**Values of substitution energy and maximum atomic spin moment for point defects in crystals that contain vanadium**

Here 14 point defects in crystals that contain vanadium are listed with substitution energy and maximum atomic spin moment. These values were calculated in the unnamed code with r2SCAN+rVV10.

<table>
<tr><th>crystal</th><th>crystal structure</th><th>defect</th><th>substitution energy (eV)</th><th>max. spin moment of an atom (μB)</th></tr>
<tr><td>Sr3V2O8</td><td>R-3m</td><td>Hf-doped, cell of 26 atoms</td><td>2.325</td><td>0.248</td></tr>
<tr><td>BiVO4</td><td>I4_1/a</td><td>Hf-doped, cell of 24 atoms</td><td>-5.591</td><td>0.671</td></tr>
<tr><td>LaVO4</td><td>P2_1/c</td><td>W-doped, cell of 24 atoms</td><td>2.583</td><td>0.698</td></tr>
<tr><td>NbVO5</td><td>Cm</td><td>Hf-doped, cell of 28 atoms</td><td>0.154</td><td>0.723</td></tr>
<tr><td>CaV2O5</td><td>Pmmn</td><td>S-doped, cell of 32 atoms</td><td>3.172</td><td>0.935</td></tr>
<tr><td>V2AuPdS4</td><td>P-3m1</td><td>In-doped, cell of 32 atoms</td><td>4.144</td><td>1.033</td></tr>
<tr><td>VO2</td><td>P4_2/mnm</td><td>Ti-doped, cell of 24 atoms</td><td>-1.893</td><td>1.126</td></tr>
<tr><td>V2O5</td><td>Pmmn</td><td>P-doped, cell of 28 atoms</td><td>1.964</td><td>1.219</td></tr>
<tr><td>VPt3</td><td>I4/mmm</td><td>Pd-doped, cell of 32 atoms</td><td>0.121</td><td>1.312</td></tr>
<tr><td>VPt3S8</td><td>P-3m1</td><td>Ta-doped, cell of 36 atoms</td><td>-1.068</td><td>1.329</td></tr>
<tr><td>MgVO2</td><td>C2/m</td><td>Y-doped, cell of 32 atoms</td><td>1.456</td><td>2.295</td></tr>
<tr><td>Ti3VAl2C2</td><td>P3m1</td><td>Mn-doped, cell of 32 atoms</td><td>1.426</td><td>2.854</td></tr>
<tr><td>TaV2</td><td>cubic Laves</td><td>Mn-doped, cell of 24 atoms</td><td>0.678</td><td>3.319</td></tr>
<tr><td>MgVO3</td><td>Cmcm</td><td>Fe-doped, cell of 40 atoms</td><td>4.034</td><td>3.696</td></tr>
</table>

No clear link between the substitution energy and the maximum atomic spin moment appears in these data. The maximum atomic spin moment ranges from 0.248 μB for Hf-doped Sr3V2O8 to 3.696 μB for Fe-doped MgVO3.